## Crystals of space group C2 that contain phosphorus: calculated longitudinal speed of sound, transverse speed of sound, formation energy and volume per atom

We used UPET 0.3.1 with PET-OMat-S to calculate the longitudinal speed of sound, transverse speed of sound, formation energy and volume per atom of 10 crystals of space group C2 that contain phosphorus, and the table summarizes what came out.

```
crystal       longitudinal speed of sound (km/s)  transverse speed of sound (km/s)  formation energy (eV/atom)  volume per atom (Å³)
Cd2Ge2Bi3P                                 2.883                              1.39                        0.11                  32.5
Cd2Sn2As3P                                 3.899                              2.12                       -0.12                  28.7
Cd2Sn2AsP3                                 4.306                              2.41                       -0.11                  27.0
Cd2Ge2As3P                                 4.212                              2.34                       -0.08                  25.5
Al6Sb2As3P                                 5.467                              3.10                       -0.36                  25.1
Al2Ga2SbAsP2                               5.434                              3.15                       -0.37                  23.6
Zn2Ge2SbP3                                 5.077                              2.99                       -0.13                  22.5
Zn2Ge2AsP3                                 5.486                              3.26                       -0.20                  21.2
Ta4As3P                                    5.154                              2.91                       -0.61                  17.2
TaNb3P4                                    6.680                              3.83                       -0.97                  16.1
```

As a rule, though not in every case, the crystals with a higher longitudinal speed of sound are also those with a higher transverse speed of sound. Al6Sb2As3P and Al2Ga2SbAsP2 go against this tendency: with a longitudinal speed of sound of 5.467 km/s, Al6Sb2As3P exceeds Al2Ga2SbAsP2 (5.434 km/s) in this respect, yet its transverse speed of sound, 3.10 km/s, is lower than that of Al2Ga2SbAsP2, 3.15 km/s. Across the table, the transverse speed of sound ranges from 1.39 km/s for Cd2Ge2Bi3P to 3.83 km/s for TaNb3P4.

Whether every one of these crystals can actually be made is not something these calculations show, and some are known only on paper.